### Crystals of space group I4/mmm that contain germanium: maximum zone-centre phonon frequency without LO shift, elastic constant C33 and lattice parameter a

The table lists maximum zone-centre phonon frequency without LO shift, elastic constant C33 and lattice parameter a for 10 crystals of space group I4/mmm that contain germanium. We compute every value with MACE-MPA-0, running MACE.

| crystal | max. phonon at Γ, no LO shift (cm⁻¹) | C33 (GPa) | a (Å) |
|---|---|---|---|
| Ir2Si2Ge | 468.51 | 287.58 | 4.079 |
| Co2Si2Ge | 406.42 | 199.33 | 3.846 |
| TiVGe | 273.86 | 290.12 | 3.596 |
| HoOs2Ge2 | 258.11 | 226.11 | 4.224 |
| Sc2Zn4FeGe2 | 248.24 | 140.30 | 3.989 |
| TiTaGe | 246.60 | 309.77 | 3.831 |
| ZrTiGe | 234.83 | 269.49 | 3.905 |
| Ru2Ge3 | 219.19 | 279.48 | 3.223 |
| SrGe4 | 167.80 | 69.33 | 4.979 |
| Ge3Te2S | 159.48 | 123.70 | 4.127 |

Elastic constant C33 and lattice parameter a tend to pull in opposite directions here: a higher elastic constant C33 usually comes with a smaller lattice parameter a. Compare Ir2Si2Ge with Co2Si2Ge. With 287.58 GPa against 199.33 GPa, Ir2Si2Ge has the higher elastic constant C33, yet its lattice parameter a of 4.079 Å comes out larger than the 3.846 Å we find for Co2Si2Ge. If we split the table, the 3 crystals that contain titanium average 289.79 GPa in elastic constant C33, while the rest average 189.40 GPa.